### Crystals of four elements: calculated formation energy and maximum zone-centre phonon frequency without LO shift

The following table summarises the formation energy and maximum zone-centre phonon frequency without LO shift of 11 crystals of four elements, each calculated with MACE-MPA-0 as implemented in MACE.

```
crystal             formation energy (eV/atom)  max. phonon at Γ, no LO shift (cm⁻¹)
Li2TaNbO6 (Pmm2)                         -2.70                                841.89
NaMgAlO3 (C2/c)                          -2.44                                869.32
BaMgSO (Cmcm)                            -2.22                                628.35
Mg2GeTe2O2 (Cm)                          -1.30                                636.09
RbInPdO3 (Imm2)                          -0.95                                568.19
Al3In2BN6 (P3m1)                         -0.58                               1013.36
CoRu3Si2Ge2 (Pm)                         -0.40                                339.09
GaInTeS (Pm)                             -0.39                                307.32
CdAu2GeSe4 (Amm2)                        -0.17                                197.69
MnFePd9Pt (P3m1)                         -0.13                                211.43
Fe3Ni5PdPt3 (Pmmm)                       -0.13                                244.82
```

In most cases, a higher formation energy goes together with a lower maximum zone-centre phonon frequency without LO shift. The trend does not hold for Al3In2BN6 and BaMgSO. Although Al3In2BN6 has the higher formation energy of the two (-0.58 eV/atom against -2.22 eV/atom), its maximum zone-centre phonon frequency without LO shift is higher than that of BaMgSO (1013.36 cm⁻¹ against 628.35 cm⁻¹). For the 5 crystals that contain oxygen, the mean formation energy comes to -1.92 eV/atom. The other crystals give a mean of -0.30 eV/atom.